Below you will find 20 crystals that contain carbon, together with their mean nearest-neighbour distance and density of states near the Fermi level. These numbers were calculated using SIESTA 5.4.2 and vdW-DF-C09.

| crystal | structure | mean nearest-neighbour distance (Å) | DOS within 0.2 eV of the Fermi level (states/eV per atom) |
|---|---|---|---|
| Zr2Ge2SnC | P3m1 | 2.44 | 0.566 |
| Hf5Al2C3 | R-3m | 2.40 | 0.243 |
| Hf5AlSiC3 | R3m | 2.38 | 0.310 |
| Sn3C | P3m1 | 2.38 | 0.532 |
| Sn5C3 | P-43m | 2.35 | 0.237 |
| GeSn3C2 | Imm2 | 2.29 | 0.078 |
| NbC | WC type | 2.26 | 0.813 |
| TaC | WC type | 2.26 | 0.810 |
| WC | WC type | 2.20 | 0.147 |
| MoC | WC type | 2.19 | 0.214 |
| TaNbCN | P6_3mc | 2.18 | 0.306 |
| Ge3C | P3m1 | 2.15 | 0.187 |
| BaFeCO2 | P4/mmm | 2.11 | 0.353 |
| VBiC2 | P3m1 | 2.11 | 0.484 |
| TaVC | P3m1 | 2.09 | 0.375 |
| CrPC | R-3m | 2.07 | 0.685 |
| MoC | zinc blende | 2.02 | 0.621 |
| Ni2CN | P4/mmm | 2.01 | 0.784 |
| SiC | R-3m | 1.83 | 0.314 |
| Sc2BC2 | I4/mmm | 1.79 | 0.362 |

In this table, the density of states near the Fermi level and the mean nearest-neighbour distance show no clear relation to each other. Of the crystals in the table, Zr2Ge2SnC has the largest mean nearest-neighbour distance, at 2.44 Å, and Sc2BC2 has the smallest, at 1.79 Å.